**Outward shift of the neighbours, defect formation energy and maximum shift of a host atom for a set of hydrogen vacancies**

The table below lists the outward shift of the neighbours, defect formation energy and maximum shift of a host atom of 7 hydrogen vacancies, calculated with PBE in VASP 6.6.1.

```
crystal	crystal structure	defect	mean outward shift of neighbours (Å)	defect formation energy (eV)	max. shift of a host atom (Å)
LiHF2	R-3m	H vacancy, −2% biaxial strain in the (0001) plane, cell of 31 atoms	-0.1	3.88	0.120
ZnH2O2	–	H vacancy, sheet, cell of 34 atoms	0.1	2.67	0.127
ZrP2H2O6	–	H vacancy, sheet, cell of 32 atoms	0.0	1.76	0.018
CaMgH4	P2_1/m	H vacancy (site 3 of 4), cell of 23 atoms	0.0	1.27	0.058
BaSrH4	P4/mmm	H vacancy, cell of 23 atoms	-0.1	0.74	0.331
NbH2	fluorite	H vacancy, cell of 47 atoms	0.0	-0.06	0.029
BaTiTe2H2	Pmm2	H vacancy (2-fold site), +0.75% biaxial strain in the (100) plane, cell of 23 atoms	0.3	-0.20	0.312
```

Within this table, the defect formation energy and the maximum shift of a host atom show no clear relation to each other. The maximum shift of a host atom ranges from 0.018 Å for the H vacancy in ZrP2H2O6 to 0.331 Å for the H vacancy in BaSrH4. The defects considered are neutral. Their energies are given for atoms exchanged with the pure elements.